Below are the outward shift of the neighbours and defect formation energy of 13 iodine vacancies, each calculated with PET-OMat-S+D3(BJ) using UPET.

```
crystal,crystal structure,defect,mean outward shift of neighbours (Å),defect formation energy (eV)
BiI,C2/m,"I vacancy (site 1 of 2), cell of 23 atoms",-0.48,1.03
NbSbI4Cl4,Imm2,"I vacancy (1-fold site), cell of 29 atoms",0.24,1.55
InAgI4,P2/m,"I vacancy (next to 1 Ag and 2 In), cell of 23 atoms",0.31,1.92
SbSeI,Pnma,"I vacancy, cell of 23 atoms",0.10,2.02
MgHgI4,P2_1/m,"I vacancy (site 3 of 4), cell of 23 atoms",1.56,2.21
CsGeIBr2,Amm2,"I vacancy, cell of 29 atoms",0.03,2.36
Pb2I3Cl,P3m1,"I vacancy (site 4 of 6), cell of 35 atoms",-0.14,2.55
SnPb2I4Br2,P3m1,"I vacancy (site 2 of 4), cell of 35 atoms",-0.16,2.58
CdPbI4,R-3m,"I vacancy (next to 3 Cd), cell of 23 atoms",0.26,2.67
MgScSe2I,I-4m2,"I vacancy, cell of 24 atoms",0.28,2.89
CuI,zinc blende,"I vacancy, cell of 31 atoms",2.34,3.00
CaMg2I6,–,"I vacancy (next to 3 Mg), sheet, cell of 26 atoms",0.31,3.12
Cs3RbI2Br2,R-3m,"I vacancy, cell of 31 atoms",0.02,3.50
```

Across this table, knowing the defect formation energy says little about the outward shift of the neighbours. The I vacancy in Cs3RbI2Br2 has the highest defect formation energy here (3.50 eV), while the I vacancy in BiI has the lowest (1.03 eV). The defects are neutral, and their energies are for atoms exchanged with the pure elements.